## A computational survey of mean nearest-neighbour distance and surface energy in films that contain magnesium

The table gives the mean nearest-neighbour distance and surface energy of 10 films that contain magnesium, all of which I computed at the SevenNet-l3i5 level using SevenNet 0.13.0.

```
crystal	crystal structure	film	mean nearest-neighbour distance (Å)	surface energy (J/m²)
MgO(10-10)	wurtzite	8.6 Å	1.936	1.23
MgHf2O5(001)	Cmcm	5.2 Å	1.936	1.64
MgZn3O4(010)	Cm	8.1 Å	1.946	1.00
MgTa2O6(001)	P4_2/mnm	18.4 Å	1.953	1.93
MgGa3Ni4(10-10)	R-3m	5.9 Å	2.435	1.22
MgCdS2(110)	P4/mmm	10.6 Å	2.626	0.25
Mg2Cd3Te4Se(010)	Cm	9.2 Å	2.717	0.24
Li4Mg2GaAu(11-20)	R3m	9.2 Å	2.721	0.49
Ca2MgPdPt(100)	Imm2	8.7 Å	2.724	0.71
Mg3Au(0001)	P6_3/mmc	8.5 Å	2.774	0.61
```

As a rule, though not without exceptions, the crystals with a larger mean nearest-neighbour distance are those whose surface energy is lower. An exception: Ca2MgPdPt(100) has a larger mean nearest-neighbour distance than MgCdS2(110) (2.724 Å against 2.626 Å), yet its surface energy of 0.71 J/m² is higher than the 0.25 J/m² of MgCdS2(110). At the upper end of the surface energy values lies MgTa2O6(001) with 1.93 J/m². At the lower end lies Mg2Cd3Te4Se(010) with 0.24 J/m². For MgZn3O4(010) and MgTa2O6(001), the surface energies (1.00 J/m² and 1.93 J/m²) differ clearly, although the mean nearest-neighbour distances (1.946 Å and 1.953 Å) are nearly the same. The mean surface energy is 1.45 J/m² for the 4 crystals that contain oxygen and 0.59 J/m² for those that do not.